# Density and effective hole mass in crystals of space group R3, computed values

Below are 9 crystals of space group R3. We calculated their density and effective hole mass with PBEsol, using VASP.

```
crystal      density (g/cm³)  hole mass (mₑ)
RhIr3Sb4Se4           10.424             0.4
ZnSiBi2O6              8.825             1.3
HfCd2GeO6              8.333             2.3
ZrHf3Zn4O12            7.820             2.7
KLiTaNbSe6             5.550             0.7
Cd3SeS2                5.130             0.3
ScAl2GaSe6             4.972             0.8
K6TaNbSe8              3.754             1.1
K6NbVSe8               3.396             1.1
```

ZrHf3Zn4O12 has the largest effective hole mass in the table, with 2.7 mₑ. Cd3SeS2 has the smallest effective hole mass, with 0.3 mₑ. The effective hole mass does not tell you much about the density here. We see no clear trend. Group the crystals by whether they contain selenium. The 6 that do have a mean effective hole mass of 0.7 mₑ. Those that do not have a mean of 2.1 mₑ. Whether all of these crystals can be made is not clear from these calculations. Some of them exist only on paper.